## Crystals that contain titanium: calculated mean nearest-neighbour distance and formation energy

The mean nearest-neighbour distance and formation energy of 7 crystals that contain titanium were determined by AM05 calculations in VASP and are presented below.

```
crystal,structure,mean nearest-neighbour distance (Å),formation energy (eV/atom)
Ti2TaSiC2,P-6m2,2.215,-0.817
TiCoGe,P-62m,2.438,-0.672
TiP,rock salt,2.461,-1.160
Ti3Pd3Si2Ge,P-62m,2.502,-0.844
ZrTiWSi6,P2,2.545,-0.615
TiTaMo,P3m1,2.710,-0.087
Ti2In,P6_3/mmc,2.744,-0.161
```

- Among the crystals considered, Ti2In has the largest mean nearest-neighbour distance (2.744 Å), while Ti2TaSiC2 has the smallest (2.215 Å).
- With some exceptions, the crystals with a higher formation energy also show a larger mean nearest-neighbour distance.
- A counterexample is given by Ti2TaSiC2 and TiP. With a formation energy of −0.817 eV/atom, Ti2TaSiC2 exceeds TiP (−1.160 eV/atom) in this respect, but its mean nearest-neighbour distance, 2.215 Å, is smaller than the 2.461 Å found for TiP.

Calculations of this kind do not establish whether all of these crystals can be synthesised, and some of them exist only as hypothetical structures.